### Calculated formation energy and density of states near the Fermi level for crystals of space group Imm2 that contain nitrogen

This table reports calculated formation energy and density of states near the Fermi level for 14 crystals of space group Imm2 that contain nitrogen. The calculations used PBE in VASP. The mean atomic mass is not a result of the calculations but follows directly from the chemical formula.

```
crystal	mean atomic mass (u)	formation energy (eV/atom)	DOS within 0.2 eV of the Fermi level (states/eV per atom)
HfTi4C2N3	43.6	-1.4296	0.3
ZrTi2TaVN5	48.9	-1.4026	0.5
Hf2Ti2WN5	70.7	-1.3592	0.5
HfTiCrN3	53.4	-1.3036	0.4
Ti4MoCN4	35.5	-1.2748	0.5
HfTiMoN3	60.7	-1.2347	0.4
Ti4WCN4	44.3	-1.2319	0.5
HfTaN2	96.9	-1.2304	0.6
ZrHfNb3CN4	61.6	-1.1907	0.4
Hf2Nb3C2N3	70.2	-1.1004	0.4
Ti3VCN	36.8	-0.9258	0.5
NbMoN2	54.2	-0.7803	0.4
GaFe2N3	37.2	-0.0113	0.6
AlIn2SbN2	67.7	0.0157	0.2
```

Sorting the crystals by formation energy does not produce any clear ordering in mean atomic mass. The formation energy of AlIn2SbN2, 0.0157 eV/atom, is the highest formation energy in the set. At the other end lies HfTi4C2N3, with -1.4296 eV/atom.